## Formation energy, density of states near the Fermi level and mean nearest-neighbour distance for a set of crystals that contain lead

Below are formation energy, density of states near the Fermi level and mean nearest-neighbour distance for 8 crystals that contain lead, as obtained from calculations with LDA in VASP. Mean atomic mass is given for reference and is fixed by the formula of each crystal.

\begin{tabular}{lrrrrr}
\hline
crystal & structure & formation energy (eV/atom) & DOS within 0.2 eV of the Fermi level (states/eV per atom) & mean atomic mass (u) & mean nearest-neighbour distance (Å) \\
\hline
GePb9 & R3m & 0.3064 & 0.26 & 194 & 2.881 \\
GePb5C4 & R3m & 1.3258 & 0.19 & 116 & 2.314 \\
CoPb & P6/mmm & 0.2063 & 0.76 & 133 & 2.624 \\
Mg2PbBiBr3 & P4/mmm & -0.9241 & 0.15 & 101 & 2.902 \\
TaSnPb2O6 & P4/mmm & -2.0388 & 0.38 & 81 & 2.166 \\
Ni3PbS4 & Pmmm & -0.3732 & 0.47 & 64 & 2.224 \\
Fe2SnPbO6 & P4/mmm & -1.4507 & 0.53 & 53 & 2.013 \\
Ru2SnPbO6 & P4/mmm & -1.2400 & 0.96 & 62 & 2.096 \\
\hline
\end{tabular}

- Where the mean atomic mass is higher, the formation energy is usually higher too.
- TaSnPb2O6 and Ru2SnPbO6 do not follow this tendency. TaSnPb2O6 has the higher mean atomic mass (81 u against 62 u), but its formation energy is lower (−2.0388 eV/atom against −1.2400 eV/atom).
- Mean formation energy: −1.5765 eV/atom for the 3 crystals that contain oxygen, 0.1082 eV/atom for the remaining ones.